### Computed Debye temperature, Poisson's ratio, shear modulus and Fermi velocity for elemental crystals

For 11 elemental crystals, the Debye temperature, Poisson's ratio, shear modulus and Fermi velocity given below were obtained from PBE calculations carried out in VASP.

| crystal | elastic Debye temperature (K) | Poisson's ratio | shear modulus (GPa) | mean Fermi velocity (×10⁵ m/s) |
|---|---|---|---|---|
| Cu (fcc) | 350 | 0.34 | 50.5 | 10.91 |
| Hf (fcc) | 221 | 0.30 | 46.3 | 4.39 |
| Zr (fcc) | 263 | 0.34 | 33.0 | 4.77 |
| Ag (P6_3/mmc) | 214 | 0.36 | 27.9 | 13.64 |
| Ge (Pm-3m) | 245 | 0.34 | 23.7 | 14.10 |
| Sc (fcc) | 312 | 0.31 | 22.6 | 2.60 |
| Au (Cmcm) | 141 | 0.42 | 21.8 | 12.61 |
| Pm (fcc) | 177 | 0.25 | 21.2 | 4.32 |
| La (fcc) | 153 | 0.25 | 14.9 | 3.92 |
| Te (Pm-3m) | 142 | 0.39 | 11.7 | 15.60 |
| In (hcp) | 80 | 0.45 | 3.5 | 13.41 |

A higher Debye temperature is, for most entries, accompanied by a higher shear modulus. The trend does not hold for Sc and Hf. Although the Debye temperature of Sc, 312 K, is higher than that of Hf, 221 K, the shear modulus of Sc (22.6 GPa) is lower than that of Hf (46.3 GPa). The highest Debye temperature in the table belongs to Cu (350 K), the lowest Debye temperature to In (80 K).